# The band gap, effective hole mass and effective electron mass of crystals that contain silicon

Below are calculated values of the band gap, effective hole mass and effective electron mass for 7 crystals that contain silicon. The method is revPBE, and the program is SIESTA. The geometry of each crystal was relaxed beforehand, using PBE. The mean atomic mass depends only on the formula, not on the calculations.

```
crystal,structure,band gap (eV),hole mass (mₑ),mean atomic mass (u),electron mass (mₑ)
TiSiO4,I4_1md,1.54,1.69,23,1.99
Si7GeC8,P3m1,1.89,0.62,23,0.35
Si5Ge3,P-43m,0.61,0.17,45,0.33
Si4SnC5,Imm2,0.91,0.58,29,0.29
HfTiSi8C10,Cm,1.04,0.80,29,0.38
SiC,P3m1,1.79,0.57,20,0.36
Si7SnC8,P3m1,0.91,0.60,26,0.38
```

The effective hole mass is largest for TiSiO4, with 1.69 mₑ. It is smallest for Si5Ge3, with 0.17 mₑ. Crystals with a larger effective electron mass mostly have a larger effective hole mass as well. There are exceptions. Si5Ge3 and Si4SnC5 go against this tendency. The effective electron mass of Si5Ge3 is larger, 0.33 mₑ against 0.29 mₑ. Yet its effective hole mass is smaller, 0.17 mₑ against 0.58 mₑ.